VASP calculations with PBEsol gave the work function and surface energy of the 12 films with (100) faces that contain aluminium tabulated below.

| crystal | crystal structure | film | work function (eV) | surface energy (J/m²) |
|---|---|---|---|---|
| Al2Cu(100) | I4/mcm | 6.0 Å | 4.5 | 1.48 |
| Al3CoRu2(100) | Cmmm | 8.3 Å | 4.8 | 2.54 |
| TiAl2Cu(100) | Pmn2_1 | 8.2 Å | 4.4 | 1.75 |
| AlAg3(100) | Pmmn | 6.9 Å | 4.7 | 1.06 |
| AlB2PN2(100) | Imm2 | 6.4 Å | 4.3 | 2.13 |
| Al3Cu3Ru4(100) | C2/m | 21.8 Å | 4.1 | 1.54 |
| Al2Ni(100) | Immm | 7.8 Å | 4.6 | 1.64 |
| AlGa(100) | C2/m | 14.2 Å | 4.2 | 0.70 |
| LaAl3Au(100) | I4mm | 6.5 Å | 4.0 | 1.39 |
| Al4InSb4P(100) | I-4 | 4.8 Å | 4.8 | 0.89 |
| Al2Ga(100) | C2/m | 14.1 Å | 4.2 | 0.74 |
| ZrAl3(100) | I4/mmm | 10.0 Å | 4.3 | 1.86 |

Across these crystals, surface energy and work function vary without a clear connection.